I ran r2SCAN calculations in the unnamed plane-wave code for 11 films that contain germanium, and the table gives their mean nearest-neighbour distance, density of states near the Fermi level and surface energy.

| crystal | crystal structure | film | mean nearest-neighbour distance (Å) | DOS within 0.2 eV of the Fermi level (states/eV per atom) | surface energy (J/m²) |
|---|---|---|---|---|---|
| Ni3Ge(311) | Cu3Au type | 4.3 Å | 2.34 | 1.00 | 2.04 |
| W2SiGe(11-20) | P-6m2 | 7.8 Å | 2.49 | 0.64 | 2.42 |
| LaNi2Ge2(100) | I4/mmm | 8.3 Å | 2.45 | 0.62 | 1.33 |
| IrRuSiGe(110) | P4mm | 6.2 Å | 2.46 | 0.56 | 1.34 |
| TaGe2(0001) | P6_222 | 17.9 Å | 2.61 | 0.51 | 1.84 |
| HfTiSi2Ge2(110) | F222 | 8.6 Å | 2.53 | 0.51 | 1.93 |
| TiGe2(100) | Fddd | 4.9 Å | 2.42 | 0.49 | 0.94 |
| HfTiSi3Ge(100) | C2 | 8.6 Å | 2.56 | 0.39 | 1.64 |
| WGe2(101) | I4/mmm | 12.3 Å | 2.64 | 0.38 | 1.52 |
| BaMg2Ge2(100) | I4/mmm | 4.6 Å | 2.73 | 0.30 | 0.82 |
| MoGeO2(11-20) | R-3m | 8.4 Å | 2.05 | 0.26 | 1.04 |

The density of states near the Fermi level and the surface energy tend to move together in this set: crystals with a higher density of states near the Fermi level usually have a higher surface energy. Against this trend, LaNi2Ge2(100) has a surface energy of 1.33 J/m², which is lower than the 1.64 J/m² of HfTiSi3Ge(100), although its density of states near the Fermi level of 0.62 states/eV per atom is higher than the 0.39 states/eV per atom of HfTiSi3Ge(100). The density of states near the Fermi level is highest for Ni3Ge(311) (1.00 states/eV per atom) and lowest for MoGeO2(11-20) (0.26 states/eV per atom).